# Crystals that contain yttrium: mean nearest-neighbour distance and density of states near the Fermi level

Below you'll find mean nearest-neighbour distance and density of states near the Fermi level for 11 crystals that contain yttrium. These are calculated values. I used the unnamed code with PBE.

| crystal | structure | mean nearest-neighbour distance (Å) | DOS within 0.2 eV of the Fermi level (states/eV per atom) |
|---|---|---|---|
| YCu | CsCl type | 3.0158 | 0.59 |
| LaY4As5 | R-3m | 2.9389 | 0.12 |
| YTiSi | P4/nmm | 2.7910 | 0.94 |
| Y2AlSi2 | Immm | 2.6928 | 0.48 |
| YNbSi2 | Pmc2_1 | 2.5944 | 0.29 |
| YNi2Ge2 | I4/mmm | 2.5157 | 0.68 |
| Y2Sc6CN | Fm-3m | 2.5139 | 1.77 |
| YRu2P2 | I4/mmm | 2.5030 | 0.38 |
| YNbBe2Si2 | P-3m1 | 2.3785 | 0.21 |
| YSc3BN5 | R3m | 2.1930 | 0.01 |
| YFeO3 | cubic perovskite | 2.0406 | 0.51 |

I looked for a relation between mean nearest-neighbour distance and density of states near the Fermi level. In this table there isn't a clear one.